## Computed values for films that contain phosphorus: minimum direct gap, ionisation energy and electron affinity

We look at 11 films that contain phosphorus in this table. The columns hold the minimum direct gap, ionisation energy and electron affinity. Every value was calculated with GPAW 26.7.0 using HSE06@PBE. The structures used here were not relaxed with the same method. They had been relaxed with PBE first.

| crystal | crystal structure | film | minimum direct gap (eV) | ionisation energy (eV) | electron affinity (eV) |
|---|---|---|---|---|---|
| AlP(110) | zinc blende | 9.7 Å | 2.1 | 6.2 | 4.451 |
| Al3AsP2(100) | Imm2 | 11.8 Å | 2.1 | 6.0 | 4.143 |
| AlGaIn2P4(11-20) | P3m1 | 6.1 Å | 1.9 | 6.0 | 4.163 |
| Ga5InAs3P3(10-10) | P31m | 6.0 Å | 2.1 | 5.9 | 4.274 |
| AlGa5P6(010) | Cm | 11.7 Å | 2.4 | 5.8 | 3.998 |
| Al2GaAs2P(010) | Imm2 | 6.0 Å | 1.4 | 5.8 | 4.646 |
| Ga2AsP(11-20) | – | 8 Å, As at the surface | 2.5 | 5.7 | 3.454 |
| SrZnCdP2(0001) | – | 15 Å, Zn at the surface | 1.2 | 5.4 | 4.216 |
| LiBeP(100) | P4/nmm | 9.0 Å | 2.3 | 4.8 | 2.792 |
| AlIn4P5(100) | I-4 | 18.5 Å | 1.7 | 4.7 | 3.111 |
| BaZnPF(100) | P4/nmm | 4.2 Å | 1.9 | 4.6 | 2.628 |

The ionisation energy and the electron affinity tend to rise together in this table. A crystal with a higher ionisation energy will most often have a larger electron affinity. A few may break the pattern. The trend does not hold for every pair. Compare Al3AsP2(100) with Al2GaAs2P(010). The ionisation energy of Al3AsP2(100) is 6.0 eV, that of Al2GaAs2P(010) is 5.8 eV. But the electron affinity of Al3AsP2(100) is smaller, at 4.143 eV against 4.646 eV.